## The distance to the site's neighbours and change in volume per atom of point defects in crystals that contain titanium

None of the numbers in this table were measured. They are the distance to the site's neighbours and change in volume per atom of 14 point defects in crystals that contain titanium, computed with SevenNet-0 in SevenNet.

```
crystal     crystal structure                                                              defect  mean distance to neighbours (Å)  change in volume (%)
TiZn2Pd                P4/mmm                                                            12.5% In                            2.953                   3.6
TiSiO4                   Cmmm                                           B-doped, cell of 24 atoms                            2.049                   3.3
Ti3CN2                 P2_1/m                                                             12.5% B                            2.163                   1.5
Ti2Si3Ge                   C2                                          Cu-doped, cell of 36 atoms                            2.641                  −0.4
HfTiO4                  I-4m2                                          Ta-doped, cell of 30 atoms                            2.013                   2.0
TiO2                 I4_1/amd  N-doped, +2.4% biaxial strain in the (001) plane, cell of 30 atoms                            1.927                   0.4
TiB2                   P6/mmm                                                            4.17% Nb                            2.412                   0.4
Ba2HfTiO6                Amm2                                           F-doped, cell of 40 atoms                            2.269                   0.2
Zr2TiPdSi4                 Pm                                                              25% Ga                            2.716                   3.5
TiNbPb2O6              P4/mmm                                           F-doped, cell of 30 atoms                            2.173                   1.5
Hf2TiSnO8                  P2                                           N-doped, cell of 48 atoms                            1.995                   0.3
Ba2ZrTiO6                Amm2                                          Ga-doped, cell of 40 atoms                            1.936                   0.0
Hf2Ti2VN5                I4mm                                                               10% C                            2.202                   0.9
TiNbSi4                  Amm2                                          Ta-doped, cell of 30 atoms                            2.704                   0.2
```

Among these crystals, no consistent link between the distance to the site's neighbours and the change in volume per atom stands out. Zr2TiPdSi4 with 25% Ga and Ta-doped TiNbSi4 are a near match in distance to the site's neighbours (2.716 Å and 2.704 Å) but not in change in volume per atom, which is 3.5 % for Zr2TiPdSi4 with 25% Ga and 0.2 % for Ta-doped TiNbSi4.

No crystal here exceeds TiZn2Pd with 12.5% In in distance to the site's neighbours, which reaches 2.953 Å, and none falls below N-doped TiO2, at 1.927 Å. Of the crystals in the table, 7 contain oxygen. Their mean distance to the site's neighbours is 2.052 Å, against 2.542 Å for the others.